Crystals of space group Fm-3m that contain oxygen and their minimum optical phonon frequency and lattice parameter a

Here we have 10 crystals of space group Fm-3m that contain oxygen, and for each one the table lists the minimum optical phonon frequency and lattice parameter a, which we calculated with LDA in the unnamed code.

| crystal | min. optical phonon at Γ (cm⁻¹) | a (Å) |
|---|---|---|
| Ba2HfTiO6 | 119.21 | 8.049 |
| MnZn6O8 | 75.55 | 8.369 |
| Zn6SnO8 | 62.04 | 8.501 |
| Ba2YNbO6 | -111.59 | 8.339 |
| La2AlRuO6 | -172.60 | 7.619 |
| BaLaZr2O6 | -183.96 | 8.243 |
| YNbPb2O6 | -205.35 | 8.261 |
| La2RuSbO6 | -239.62 | 7.994 |
| Gd2MnRuO6 | -297.12 | 7.559 |
| Y2MnRuO6 | -330.99 | 7.535 |

There's a tendency here. Where the lattice parameter a is larger, the minimum optical phonon frequency is usually higher as well. Against the trend, Ba2YNbO6 has a larger lattice parameter a than Ba2HfTiO6, 8.339 Å against 8.049 Å, and a minimum optical phonon frequency that is lower, -111.59 cm⁻¹ against 119.21 cm⁻¹. Among these crystals, Zn6SnO8 has the largest lattice parameter a, 8.501 Å, while Y2MnRuO6 has the smallest, 7.535 Å. If you see a minus sign in front of a phonon frequency here, read it as an imaginary frequency. That is the sign that this form of the structure is not stable.